### Computed volume per atom and density, crystals that contain indium

Scope: 16 crystals that contain indium. Quantities: volume per atom and density. Method: PET-MAD-S 1.6, run in UPET 0.3.1. The mean atomic mass is not a calculated result. It follows from the chemical formula.

| crystal | volume per atom (Å³) | mean atomic mass (u) | density (g/cm³) |
|---|---|---|---|
| Sc3Al2InN6 (Amm2) | 12.4 | 32.3 | 4.322 |
| AlInSbP (Pm) | 27.3 | 73.6 | 4.482 |
| AlIn2As2P (Pm) | 25.6 | 72.9 | 4.727 |
| Al7InN8 (P4/mmm) | 9.0 | 26.0 | 4.820 |
| GaIn2SbP2 (P3m1) | 26.6 | 80.5 | 5.022 |
| AlGa2In3Sb6 (P3m1) | 32.0 | 103.5 | 5.362 |
| In2BSb2As (Imm2) | 26.2 | 93.1 | 5.903 |
| ScInTl2F6 (Fm-3m) | 18.9 | 68.3 | 6.001 |
| AlIn2Sb2As (C2/m) | 26.3 | 95.8 | 6.048 |
| InSb (Cmcm) | 28.5 | 118.3 | 6.887 |
| In2O3 (C2/m) | 13.2 | 55.5 | 7.000 |
| In5Sn (R32) | 26.3 | 115.5 | 7.298 |
| Lu6ZnInC2 (P4/mmm) | 20.9 | 125.4 | 9.985 |
| InAg9SnBi (P3m1) | 19.4 | 117.8 | 10.065 |
| InPd5As (P4/mmm) | 16.1 | 103.1 | 10.620 |
| InIrAs (half-Heusler) | 19.6 | 127.3 | 10.770 |

The density is highest for InIrAs, at 10.770 g/cm³, and lowest for Sc3Al2InN6, at 4.322 g/cm³. Crystals with a higher mean atomic mass mostly have a higher density as well. The tendency does not hold for AlGa2In3Sb6 and In2O3. Although AlGa2In3Sb6 has the higher mean atomic mass, 103.5 u against 55.5 u, its density of 5.362 g/cm³ is lower than the 7.000 g/cm³ of In2O3. AlGa2In3Sb6 has the heavier atoms but is the less dense of the two. The reason is the room its atoms take up, with a volume per atom of 32.0 Å³ against 13.2 Å³ for In2O3. Density is mean atomic mass over volume per atom, so the larger volume outweighs the higher mass. The comparison of InSb with InPd5As gives another exception. The values of mean atomic mass are 118.3 u for InSb and 103.1 u for InPd5As, and those of density are 6.887 g/cm³ and 10.620 g/cm³. The mean atomic mass of InSb is thus higher, while its density is lower. The lower density of InSb compared with InPd5As, despite heavier atoms, follows from a larger volume per atom: 28.5 Å³ against 16.1 Å³. Density is the ratio of mean atomic mass to volume per atom.